## Aluminium-doped crystals that contain selenium: distance to the site's neighbours, substitution energy and change in volume per atom

Below, distance to the site's neighbours, substitution energy and change in volume per atom for 11 aluminium-doped crystals that contain selenium. All of it was calculated in MACE at the MACE-MPA-0+D3(BJ) level.

```json
[
  {"crystal": "Cd4Hg2SeS5", "crystal structure": "P3m1", "defect": "Al-doped, cell of 36 atoms", "mean distance to neighbours (Å)": 2.371, "substitution energy (eV)": -1.596, "change in volume (%)": -1.344},
  {"crystal": "Ga2CdSe4", "crystal structure": "I-4", "defect": "Al-doped, cell of 35 atoms", "mean distance to neighbours (Å)": 2.431, "substitution energy (eV)": -0.607, "change in volume (%)": -1.701},
  {"crystal": "Ga3InSe4", "crystal structure": "P3m1", "defect": "Al-doped, cell of 32 atoms", "mean distance to neighbours (Å)": 2.439, "substitution energy (eV)": -0.547, "change in volume (%)": -1.141},
  {"crystal": "GaInSe2", "crystal structure": "P-6m2", "defect": "Al-doped, cell of 32 atoms", "mean distance to neighbours (Å)": 2.472, "substitution energy (eV)": -0.183, "change in volume (%)": 0.109},
  {"crystal": "Hf2SnSe3S3", "crystal structure": "P3m1", "defect": "Al-doped, cell of 36 atoms", "mean distance to neighbours (Å)": 2.479, "substitution energy (eV)": -0.878, "change in volume (%)": -3.329},
  {"crystal": "Hg2TeSe", "crystal structure": "R3m", "defect": "Al-doped, cell of 28 atoms", "mean distance to neighbours (Å)": 2.489, "substitution energy (eV)": -0.883, "change in volume (%)": -1.886},
  {"crystal": "GaIn3Se2S2", "crystal structure": "P3m1", "defect": "Al-doped, −3% biaxial strain in the (0001) plane, cell of 32 atoms", "mean distance to neighbours (Å)": 2.493, "substitution energy (eV)": -0.204, "change in volume (%)": -0.049},
  {"crystal": "GaIn3TeSe3", "crystal structure": "P3m1", "defect": "Al-doped, cell of 32 atoms", "mean distance to neighbours (Å)": 2.547, "substitution energy (eV)": -0.146, "change in volume (%)": -0.111},
  {"crystal": "ZrSnSe3S", "crystal structure": "P3m1", "defect": "Al-doped, cell of 24 atoms", "mean distance to neighbours (Å)": 2.582, "substitution energy (eV)": -0.626, "change in volume (%)": -1.226},
  {"crystal": "ZrSe2", "crystal structure": "CdI2 type", "defect": "Al-doped, cell of 27 atoms", "mean distance to neighbours (Å)": 2.591, "substitution energy (eV)": 2.667, "change in volume (%)": -0.443},
  {"crystal": "Sb2TeSeS", "crystal structure": "P2/m", "defect": "Al-doped, cell of 40 atoms", "mean distance to neighbours (Å)": 2.705, "substitution energy (eV)": -0.958, "change in volume (%)": -1.233}
]
```

The highest substitution energy belongs to Al-doped ZrSe2, at 2.667 eV, and the lowest substitution energy to Al-doped Cd4Hg2SeS5, at −1.596 eV. As the substitution energy goes up, the change in volume per atom mostly goes up with it. Compare Al-doped Hf2SnSe3S3 and Al-doped Cd4Hg2SeS5. The substitution energy of Al-doped Hf2SnSe3S3 is higher (−0.878 eV against −1.596 eV), but its change in volume per atom is smaller (−3.329 % against −1.344 %). A further case that does not fit is Al-doped Ga2CdSe4 against Al-doped Sb2TeSeS. Here Al-doped Ga2CdSe4 has the higher substitution energy, −0.607 eV to −0.958 eV, but its change in volume per atom is smaller, −1.701 % to −1.233 %. Same substitution energy roughly, −0.878 eV for Al-doped Hf2SnSe3S3 and −0.883 eV for Al-doped Hg2TeSe, but a clear gap in change in volume per atom, −3.329 % against −1.886 %.